Table: band gaps for crystals of three elements

Below are calculated band gaps for 9 crystals of three elements. The method throughout is PBEsol0, and the code is the unnamed code. Keep in mind that the geometries were taken from an r2SCAN relaxation done beforehand. Keep in mind that the mean atomic mass is fixed by the formula and is not an output of the calculations.

| crystal | structure | band gap (eV) | mean atomic mass (u) |
|---|---|---|---|
| SrTiO3 | cubic perovskite | 4.01 | 36.70 |
| ScAsO4 | I-4 | 7.30 | 30.65 |
| CaSO4 | Cmcm | 8.73 | 22.69 |
| ScBiO4 | I-4 | 4.72 | 52.99 |
| Cd3Hg2Te5 | R3m | 1.11 | 137.64 |
| ScSbO4 | I-4 | 6.25 | 38.45 |
| NaCrSe2 | R-3m | 2.00 | 58.23 |
| ZrTiSe4 | Pmmn | 1.45 | 75.83 |
| La5ScO9 | Cm | 5.94 | 58.90 |

The largest band gap belongs to CaSO4, with 8.73 eV, and the smallest band gap to Cd3Hg2Te5, with 1.11 eV. There is a rough trend in the table: a larger band gap mostly comes with a lower mean atomic mass.

For La5ScO9 and SrTiO3 the rule breaks down. The band gap is 5.94 eV for La5ScO9 and 4.01 eV for SrTiO3, while the mean atomic mass is 58.90 u for La5ScO9 and 36.70 u for SrTiO3, so the mean atomic mass of La5ScO9 is higher. Split the table in two: the 6 crystals that contain oxygen average 6.16 eV in band gap, and the rest average 1.52 eV.